For 12 crystals of space group P-3m1, the lattice parameter a and net spin moment per atom were calculated with PBE+D3(BJ) using the unnamed plane-wave code and are given below.

\begin{tabular}{lrr}
\hline
crystal & a (Å) & net moment per atom (μB) \\
\hline
VReS4 & 3.135 & 0.099 \\
VMoS4 & 3.144 & 0.127 \\
VWS4 & 3.147 & 0.127 \\
VSeS & 3.212 & 0.280 \\
ZrVS4 & 3.448 & 0.170 \\
VSnS4 & 3.476 & 0.167 \\
ZrHf2VS8 & 3.536 & 0.085 \\
VSn2S6 & 3.550 & 0.112 \\
VPtSe4 & 3.615 & 0.206 \\
VSnSe4 & 3.648 & 0.184 \\
ZrHf2VSe8 & 3.649 & 0.091 \\
ZrHf2VTe8 & 3.826 & 0.108 \\
\hline
\end{tabular}

- Within this set, the lattice parameter a gives no clear indication of the net spin moment per atom.
- The net spin moment per atom increases at every step of the series ZrHf2VS8 0.085 μB, ZrHf2VSe8 0.091 μB, ZrHf2VTe8 0.108 μB, in which a single element moves down its group.
- Although the lattice parameter a is almost equal for VSnSe4 (3.648 Å) and ZrHf2VSe8 (3.649 Å), the net spin moment per atom differs markedly, being 0.184 μB and 0.091 μB respectively.
- Among the crystals listed, VSeS has the largest net spin moment per atom, at 0.280 μB, and ZrHf2VS8 the smallest, at 0.085 μB.